Each row holds one of 10 crystals that contain gallium, together with its shear modulus, minimum optical phonon frequency and maximum zone-centre phonon frequency without LO shift. The values come from r2SCAN calculations run in the unnamed code.

| crystal | shear modulus (GPa) | min. optical phonon at Γ (cm⁻¹) | max. phonon at Γ, no LO shift (cm⁻¹) |
|---|---|---|---|
| YGaN2 (P4/mmm) | 113.9 | -282.5 | 568.4 |
| Sc3GaN4 (P4/mmm) | 155.2 | -75.6 | 707.3 |
| Y2Sc3GaN6 (C2/m) | 109.3 | -75.6 | 626.1 |
| AlGaBi2 (P3m1) | 24.9 | 30.4 | 289.2 |
| GaIn2Sb3 (Imm2) | 25.4 | 43.4 | 205.4 |
| AlGa2In3P6 (P31m) | 41.8 | 68.7 | 414.0 |
| LaGa3Rh (I4mm) | 32.2 | 70.2 | 229.2 |
| YMgGaSnN4 (Pm) | 48.6 | 102.4 | 659.1 |
| Ga2InN3 (Imm2) | 88.4 | 129.4 | 665.2 |
| ScAl2GaN4 (P4/mmm) | 181.1 | 147.7 | 794.4 |

At the top end of the shear modulus range stands ScAl2GaN4 with 181.1 GPa. The bottom end is AlGaBi2 with 24.9 GPa. As a tendency, shear modulus and maximum zone-centre phonon frequency without LO shift rise together. Entries with a higher shear modulus generally show a higher maximum zone-centre phonon frequency without LO shift. Against this tendency, YGaN2 has a higher shear modulus than YMgGaSnN4 (113.9 GPa against 48.6 GPa) but a lower maximum zone-centre phonon frequency without LO shift (568.4 cm⁻¹ against 659.1 cm⁻¹).

Where the table gives a negative phonon frequency, read it as imaginary. This indicates that the structure, in the form used here, is not stable. These results say nothing about whether each crystal can be made. A number of them exist only on paper.